The table below lists the electron affinity, minimum direct gap and mean nearest-neighbour distance of 10 films that contain iodine, calculated with r2SCAN in GPAW 26.7.0.

| crystal | crystal structure | film | electron affinity (eV) | minimum direct gap (eV) | mean nearest-neighbour distance (Å) |
|---|---|---|---|---|---|
| CsAg2I3(001) | – | 12 Å, Ag at the surface | 5.4 | 1.3 | 3.206 |
| Cu2HgI4(101) | I-42m | 10.8 Å | 4.1 | 1.3 | 2.594 |
| CsI3(001) | Pnma | 15.1 Å | 4.1 | 2.2 | 3.161 |
| InI(010) | Cmcm | 6.2 Å | 2.5 | 2.6 | 3.192 |
| NaI(110) | rock salt | 4.5 Å | 1.9 | 4.2 | 3.035 |
| LiI(110) | rock salt | 8.5 Å | 1.8 | 4.4 | 2.781 |
| CsK2I3(001) | – | 12 Å, K at the surface | 1.7 | 4.3 | 3.671 |
| CsRb2I3(001) | – | 12 Å, Rb at the surface | 1.5 | 4.4 | 3.761 |
| CsI(001) | rock salt | 15.6 Å | 1.2 | 4.5 | 3.861 |
| Cs2IBr(110) | P4/mmm | 12.4 Å | 1.0 | 4.4 | 3.758 |

The minimum direct gap and the electron affinity mostly moved in opposite directions: where the minimum direct gap was larger, the electron affinity was usually smaller. Comparing LiI(110) with CsK2I3(001) gave an exception. LiI(110) had a larger minimum direct gap, 4.4 eV against 4.3 eV, and still an electron affinity that was larger, 1.8 eV against 1.7 eV.